Sheets that contain selenium and their mean nearest-neighbour distance and band gap

The mean nearest-neighbour distance and band gap shown here for 11 sheets that contain selenium were obtained by calculation, with PBE+D3(BJ) as the method and GPAW as the program.

| crystal | form | mean nearest-neighbour distance (Å) | band gap (eV) |
|---|---|---|---|
| NbSe2 | 2 layers | 2.592 | 0.00 |
| YNbSe4 | 2 layers | 2.626 | 0.00 |
| PtSe2 | parallel, Se over a deeper Se | 2.518 | 0.20 |
| NbVSe4 | 2 layers | 2.517 | 0.00 |
| VSe2 | 2 layers | 2.473 | 0.00 |
| Pt2SnSe5S | 2 layers | 2.504 | 0.68 |
| TaSe2 | turned 180°, Se over a hollow | 2.596 | 0.00 |
| GeSeS | turned 180°, Se over S | 2.476 | 0.00 |
| Sn2TeSe2S | single layer | 2.728 | 0.00 |
| ZrSeS | turned 180°, Se over Zr | 2.598 | 0.55 |
| InSb3Te3Se3 | single layer | 2.840 | 0.45 |

Of all the crystals listed, InSb3Te3Se3 has the largest mean nearest-neighbour distance (2.840 Å) and VSe2 the smallest (2.473 Å). We see no systematic link between the band gap and the mean nearest-neighbour distance among these crystals.